This table gives computed density and mean nearest-neighbour distance for 10 crystals of space group P3m1 that contain tellurium. The calculations used bond-order as implemented in LAMMPS. We list the mean atomic mass for reference. It derives from the formula, not from the calculations.

| crystal | mean atomic mass (u) | density (g/cm³) | mean nearest-neighbour distance (Å) |
|---|---|---|---|
| Zn2CdTe3 | 104.3 | 5.880 | 2.639 |
| Zn3CdTe4 | 102.4 | 5.877 | 2.631 |
| ZnCd2Te3 | 112.2 | 5.865 | 2.708 |
| ZnCd7Te8 | 117.1 | 5.861 | 2.748 |
| ZnCd5Te6 | 116.1 | 5.857 | 2.756 |
| ZnCdTe2 | 108.2 | 5.854 | 2.667 |
| Cd4Te3Se | 113.9 | 5.853 | 2.729 |
| Cd2TeSe | 107.8 | 5.839 | 2.663 |
| Cd3TeSe2 | 103.8 | 5.833 | 2.641 |
| Cd4TeSe3 | 101.8 | 5.818 | 2.634 |

Knowing the density of a crystal here does not indicate its mean atomic mass in any clear way. The mean density is 5.866 g/cm³ over the 6 crystals that contain zinc. It is 5.836 g/cm³ over the remaining crystals. The density reaches its maximum of 5.880 g/cm³ for Zn2CdTe3. Its minimum, 5.818 g/cm³, belongs to Cd4TeSe3.